Crystals of space group C2/m: volume per atom and density

Here are 8 crystals of space group C2/m. Their volume per atom and density were calculated with MACE-MPA-0 in MACE 0.3.16. The mean atomic mass is not a computed result, it follows from the formula.

```
crystal       mean atomic mass (u)  volume per atom (Å³)  density (g/cm³)
Sn3Pb4Te7                   148.44                34.290              7.2
Ba3Cd2As4                   104.06                30.496              5.7
Ga2In3Te3Se2                102.46                27.200              6.3
HfTiSi4                      56.45                15.264              6.1
HfTi2N3                      52.71                10.389              8.4
CrPdO2                       47.60                12.026              6.6
Sc4InN5                      36.47                11.727              5.2
Al6Co                        31.55                14.847              3.5
```

At 34.290 Å³, the volume per atom of Sn3Pb4Te7 is the largest here. The volume per atom of HfTi2N3, 10.389 Å³, is the smallest. The mean atomic mass and the volume per atom tend to move together: higher mean atomic mass, larger volume per atom. One exception is HfTi2N3. Its mean atomic mass is higher than that of Al6Co (52.71 u vs 31.55 u), but its volume per atom is smaller (10.389 Å³ vs 14.847 Å³).